**Point defects in crystals that contain carbon: distance to the site's neighbours and maximum gap near the Fermi level**

For 10 point defects in crystals that contain carbon, the table lists distance to the site's neighbours and maximum gap near the Fermi level as calculated at the PBE level in VASP.

| crystal | crystal structure | defect | mean distance to neighbours (Å) | max. gap near the Fermi level (eV) |
|---|---|---|---|---|
| TiSiC2 | P3m1 | Sc-doped, cell of 36 atoms | 2.1854 | 0.731 |
| Si4SnC5 | I-4m2 | N-doped, cell of 50 atoms | 1.9467 | 1.063 |
| ZrSiC2 | P3m1 | Ga-doped, cell of 36 atoms | 2.1186 | 0.738 |
| SiSnC2 | P6_3mc | 25% Bi | 2.5256 | 0.282 |
| HfSiC2 | Cm | 10% Sc | 2.1568 | 0.764 |
| SiC | P6_3mc | 16.7% N | 1.8808 | 0.971 |
| Mg2C2S3O3 | C2 | N-doped, cell of 30 atoms | 1.2834 | 2.118 |
| SnC | P6_3mc | 16.7% Ga | 2.1214 | 0.506 |
| MgCdC2O6 | R-3 | Al-doped, cell of 40 atoms | 1.7253 | 3.098 |
| Si2SnC3 | P3m1 | Ga-doped, cell of 24 atoms | 2.0165 | 0.679 |

- SiSnC2 with 25% Bi has the largest distance to the site's neighbours in the table, at 2.5256 Å, and N-doped Mg2C2S3O3 the smallest, at 1.2834 Å.
- I see a general tendency for the distance to the site's neighbours to decrease as the maximum gap near the Fermi level increases.
- The tendency does not hold for HfSiC2 with 10% Sc and Ga-doped Si2SnC3. Although HfSiC2 with 10% Sc has the larger maximum gap near the Fermi level, 0.764 eV compared with 0.679 eV, its distance to the site's neighbours of 2.1568 Å is larger than the 2.0165 Å of Ga-doped Si2SnC3.
- Sc-doped TiSiC2 and SnC with 16.7% Ga likewise go against the tendency. Although Sc-doped TiSiC2 has the larger maximum gap near the Fermi level of the two, at 0.731 eV versus 0.506 eV for SnC with 16.7% Ga, its distance to the site's neighbours of 2.1854 Å is larger than that of SnC with 16.7% Ga, which is 2.1214 Å.
- Mean distance to the site's neighbours: 2.1186 Å for the 7 crystals that contain silicon, 1.7100 Å for the rest.